# Computed minimum direct gaps for crystals of four elements

In Quantum ESPRESSO, with RPBE, the minimum direct gaps were calculated for 16 crystals of four elements, and the table reports the results. Before these calculations, all structures were relaxed with PBE. The mean atomic mass is not a calculated result but follows from the formula.

| crystal | mean atomic mass (u) | minimum direct gap (eV) |
|---|---|---|
| Mg2Cd2SeS3 (Cmmm) | 56.1 | 0.2 |
| YScAlN3 (Pmmm) | 33.8 | 0.6 |
| Sc2ZrS2N2 (P-6m2) | 39.0 | 0.8 |
| TaPb2BiO6 (Fm-3m) | 90.0 | 1.2 |
| InGaZnO4 (R3m) | 44.8 | 1.3 |
| Al2GaInO6 (P-6m2) | 33.5 | 2.1 |
| TiTaAlO6 (P4_2nm) | 39.1 | 2.1 |
| KYTi2O6 (P4/mmm) | 32.0 | 2.1 |
| KLaTi2O6 (Amm2) | 37.0 | 2.6 |
| Zr2HfSiO8 (Cmm2) | 43.1 | 2.7 |
| LaGa2BiO6 (P4/mmm) | 58.3 | 2.8 |
| KTi2BiO6 (Amm2) | 44.0 | 3.0 |
| KScTi2O6 (Amm2) | 27.6 | 3.2 |
| AlGaBN3 (P3m1) | 24.9 | 3.3 |
| Ba4TaGaO8 (C2/m) | 66.3 | 3.4 |
| LaYAl2O6 (I-42m) | 37.8 | 3.8 |

No clear link between the minimum direct gap and the mean atomic mass appears among these crystals.